This table holds calculated values of the density of states near the Fermi level and work function for 7 films that contain tantalum, obtained with RPBE in SIESTA. Before these calculations, the crystal structures are relaxed with PBEsol.

| crystal | crystal structure | film | DOS within 0.2 eV of the Fermi level (states/eV per atom) | work function (eV) |
|---|---|---|---|---|
| TiTa(010) | Cmmm | 9.2 Å | 1.777 | 4.00 |
| Ta6Mo(001) | C2/m | 21.7 Å | 1.067 | 3.15 |
| Ta2Se(100) | P4/nmm | 8.4 Å | 0.944 | 3.59 |
| Ti2TaAl3(110) | Pmmm | 9.2 Å | 0.918 | 4.09 |
| Ta2NbSi6(001) | C222 | 13.1 Å | 0.655 | 3.89 |
| TaC(11-20) | WC type | 10.6 Å | 0.597 | 3.46 |
| TaAl3(100) | I4/mmm | 11.5 Å | 0.399 | 4.01 |

- The work function ranges from 3.15 eV for Ta6Mo(001) to 4.09 eV for Ti2TaAl3(110).
- Comparing the work function with the density of states near the Fermi level, we see no consistent pattern in this table.
- Although TiTa(010) and TaAl3(100) share almost the same work function (4.00 eV and 4.01 eV), their density of states near the Fermi level is clearly different, 1.777 states/eV per atom and 0.399 states/eV per atom.